I computed the minimum direct gaps of 16 crystals of space group P3m1 at the LAK level with VASP, and the table below summarizes the values. All calculations used structures that had previously been relaxed with PBE+D3(BJ). I derived the mean atomic mass from the chemical formula, not from the calculations.

| crystal | mean atomic mass (u) | minimum direct gap (eV) |
|---|---|---|
| ZrSnSeS3 | 64.2 | 1.0 |
| Ga3InTe4 | 104.3 | 1.0 |
| Hf3TiSe5S3 | 89.5 | 0.5 |
| W2SeS3 | 90.5 | 1.6 |
| W4Se7S | 110.0 | 1.2 |
| Hf3PtSe5S3 | 101.8 | 1.3 |
| ZnSnS3 | 56.1 | 1.3 |
| W3MoSe6S2 | 98.8 | 1.1 |
| Ga3InS4 | 56.5 | 2.1 |
| WMoTeS3 | 83.9 | 0.8 |
| Ga4Te2SeS | 80.6 | 1.1 |
| Ga3InSe4 | 80.0 | 1.5 |
| Mo2SeS3 | 61.2 | 1.4 |
| Ga4TeSeS2 | 68.7 | 1.0 |
| WMoSe2S2 | 83.6 | 1.6 |
| Zn2PBr | 60.4 | 0.4 |

For these crystals, knowing the mean atomic mass says little about the minimum direct gap. Averaged over the 3 crystals that contain indium, the minimum direct gap is 1.5 eV. For the remaining crystals, the mean is 1.1 eV. In this set, the minimum direct gap is largest for Ga3InS4 and smallest for Zn2PBr.